### Calculated density of states near the Fermi level, formation energy and mean nearest-neighbour distance for crystals that contain tantalum

The density of states near the Fermi level, formation energy and mean nearest-neighbour distance shown here for 15 crystals that contain tantalum come from TM calculations run in VASP.

| crystal | structure | DOS within 0.2 eV of the Fermi level (states/eV per atom) | formation energy (eV/atom) | mean nearest-neighbour distance (Å) |
|---|---|---|---|---|
| TaV2N3 | R32 | 0.083 | -1.2629 | 2.11 |
| TaMo2N3 | R32 | 0.522 | -0.6909 | 2.19 |
| ScTaN2 | P6_3/mmc | 0.023 | -1.7512 | 2.21 |
| Ta3WC4 | Pm-3m | 0.344 | -0.4789 | 2.21 |
| TaNbN2 | Pmm2 | 0.047 | -1.2762 | 2.22 |
| ZrTaN2 | Pmma | 0.409 | -1.4593 | 2.24 |
| TaVSi | P4/nmm | 0.739 | -0.2666 | 2.49 |
| TiTaSi4 | Amm2 | 0.427 | -0.5876 | 2.50 |
| Ta3WSi2 | Fmm2 | 0.714 | -0.5662 | 2.57 |
| TaSiGe | F222 | 0.342 | -0.4706 | 2.58 |
| TiTaSi | P4/nmm | 0.571 | -0.5895 | 2.60 |
| Ta6Si2Ge | P-62m | 0.866 | -0.4390 | 2.62 |
| HfTaSi | P4/nmm | 0.403 | -0.7435 | 2.71 |
| ZrTaSi | P4/nmm | 0.437 | -0.8077 | 2.73 |
| TaAu | P4/nmm | 1.007 | -0.0532 | 2.82 |

With 1.007 states/eV per atom, TaAu has the highest density of states near the Fermi level listed, while ScTaN2 has the lowest at 0.023 states/eV per atom. In most cases, the crystals whose formation energy is higher also have a higher density of states near the Fermi level. One exception is TaSiGe: its formation energy is higher than that of TaMo2N3 (-0.4706 eV/atom against -0.6909 eV/atom), yet its density of states near the Fermi level is lower (0.342 states/eV per atom against 0.522 states/eV per atom). The series TiTaSi 0.571 states/eV per atom, ZrTaSi 0.437 states/eV per atom, HfTaSi 0.403 states/eV per atom changes one element down a group, and each step lowers the density of states near the Fermi level. Of the crystals in the table, 5 contain nitrogen. Their mean density of states near the Fermi level is 0.217 states/eV per atom, while the remaining ones average 0.585 states/eV per atom.